Table of calculated band gap, density and bulk modulus: crystals of space group P4/mmm that contain sulfur

This table gives calculated values, not measured ones: the band gap, density and bulk modulus of 8 crystals of space group P4/mmm that contain sulfur, obtained with PBE in GPAW 26.7.0.

```json
[
  {"crystal": "TiPbSO2", "band gap (eV)": 0.23, "density (g/cm³)": 6.742, "bulk modulus (GPa)": 117.24},
  {"crystal": "Sn2Pb2SeS3", "band gap (eV)": 0.00, "density (g/cm³)": 6.412, "bulk modulus (GPa)": 52.19},
  {"crystal": "Sn3PbSeS3", "band gap (eV)": 0.00, "density (g/cm³)": 5.856, "bulk modulus (GPa)": 53.08},
  {"crystal": "Sn2TeS", "band gap (eV)": 0.00, "density (g/cm³)": 5.654, "bulk modulus (GPa)": 45.32},
  {"crystal": "Ge2SeS", "band gap (eV)": 0.00, "density (g/cm³)": 4.982, "bulk modulus (GPa)": 61.15},
  {"crystal": "Ba2SeS", "band gap (eV)": 2.05, "density (g/cm³)": 4.533, "bulk modulus (GPa)": 38.57},
  {"crystal": "Ca2SeS", "band gap (eV)": 2.24, "density (g/cm³)": 3.177, "bulk modulus (GPa)": 51.98},
  {"crystal": "K4SeS", "band gap (eV)": 2.21, "density (g/cm³)": 2.036, "bulk modulus (GPa)": 17.46}
]
```

Averaged over the 3 crystals that contain tin, the band gap is 0.00 eV, compared with 1.35 eV for the rest. Ranking the crystals by band gap and by density gives broadly opposite orders, with a larger band gap usually meaning a lower density. Counter to this tendency, the density of TiPbSO2 (6.742 g/cm³) is higher than that of Sn2TeS (5.654 g/cm³), even though the band gap of TiPbSO2 is larger (0.23 eV vs 0.00 eV). Band gaps calculated with PBE are usually smaller than measured ones. PBE usually gives volumes slightly larger than measured, and so densities slightly too low.